This table contains 13 crystals that contain indium. Their mean nearest-neighbour distance, formation energy and elastic constant C33 were computed in VASP 6.6.1 with r2SCAN.

```
crystal             mean nearest-neighbour distance (Å)  formation energy (eV/atom)  C33 (GPa)
InBAsN (P3m1)                                    1.8453                       -0.17      329.1
AlInO3 (R3c)                                     1.9305                       -2.56      266.5
GaInN2 (P3m1)                                    1.9977                       -0.32      320.9
Ba2InSbO6 (P4/mmm)                               2.1856                       -2.39      224.8
InO (I4/mmm)                                     2.1985                       -1.57      174.0
In6AsN5 (P31m)                                   2.2011                       -0.09      206.7
InCuSe2 (I-42d)                                  2.4725                       -0.56       79.8
In2CdS4 (I-4)                                    2.4888                       -0.77       46.3
In2CuAsSe2 (I-4m2)                               2.5301                       -0.50       77.4
InCdPS (R3m)                                     2.5357                       -0.57      113.7
In6SbAs5 (P3m1)                                  2.6568                       -0.35      103.8
Al2InSb3 (P3m1)                                  2.6979                       -0.24      101.4
InSbTe2 (R-3m)                                   3.1521                       -0.20       45.2
```

Crystals with a higher elastic constant C33 tend to have a smaller mean nearest-neighbour distance. Against the trend, a higher elastic constant C33 is found for InCdPS than for InCuSe2 (113.7 GPa and 79.8 GPa), whereas the mean nearest-neighbour distance of InCdPS is larger: 2.5357 Å, compared with 2.4725 Å. The highest elastic constant C33 in the table is found for InBAsN (329.1 GPa), the lowest for InSbTe2 (45.2 GPa). For the 3 entries that contain nitrogen, the mean elastic constant C33 comes to 285.6 GPa. The other entries give a mean of 123.3 GPa.